Computed densities of states near the Fermi level of selected crystals of space group P6/mmm

This table reports calculated densities of states near the Fermi level for 6 crystals of space group P6/mmm. The calculations used RPBE in SIESTA. Geometries were taken from a prior relaxation with PBE. The mean atomic mass follows from the formula alone and was not calculated.

```
crystal  mean atomic mass (u)  DOS within 0.2 eV of the Fermi level (states/eV per atom)
YNi5                    63.73                                                       0.99
FeGe                    64.24                                                       0.78
YCu5                    67.77                                                       0.56
YZn5                    69.30                                                       0.34
YGa5                    72.92                                                       0.52
LuNi5                   78.07                                                       1.00
```

The density of states near the Fermi level ranges from 0.34 states/eV per atom for YZn5 to 1.00 states/eV per atom for LuNi5. The density of states near the Fermi level shows no systematic dependence on the mean atomic mass among these crystals.